For 8 crystals with the half-Heusler structure that contain tin, the band gap, formation energy and lattice parameter a were calculated with SCAN in VASP and are given in the table.

| crystal | band gap (eV) | formation energy (eV/atom) | a (Å) |
|---|---|---|---|
| ThPtSn | 0.8 | -1.31 | 6.746 |
| LuAuSn | 0.3 | -1.06 | 6.540 |
| ScAuSn | 0.4 | -1.06 | 6.418 |
| ThPdSn | 0.5 | -1.03 | 6.745 |
| ThNiSn | 0.4 | -0.78 | 6.530 |
| MgAuSn | 0.0 | -0.66 | 6.372 |
| LiInSn | 0.0 | -0.35 | 6.683 |
| KInSn | 0.0 | -0.17 | 7.370 |

KInSn has the highest formation energy of the table, -0.17 eV/atom, and ThPtSn the lowest, -1.31 eV/atom. The formation energy mostly decreases as the band gap increases. An exception is ThPdSn: its band gap is larger than that of LuAuSn (0.5 eV against 0.3 eV), yet its formation energy is higher (-1.03 eV/atom against -1.06 eV/atom). The 3 crystals that contain thorium have a mean formation energy of -1.04 eV/atom, the others one of -0.66 eV/atom. The series ThNiSn -0.78 eV/atom, ThPdSn -1.03 eV/atom, ThPtSn -1.31 eV/atom follows one element down its group, and the formation energy is lower at each step.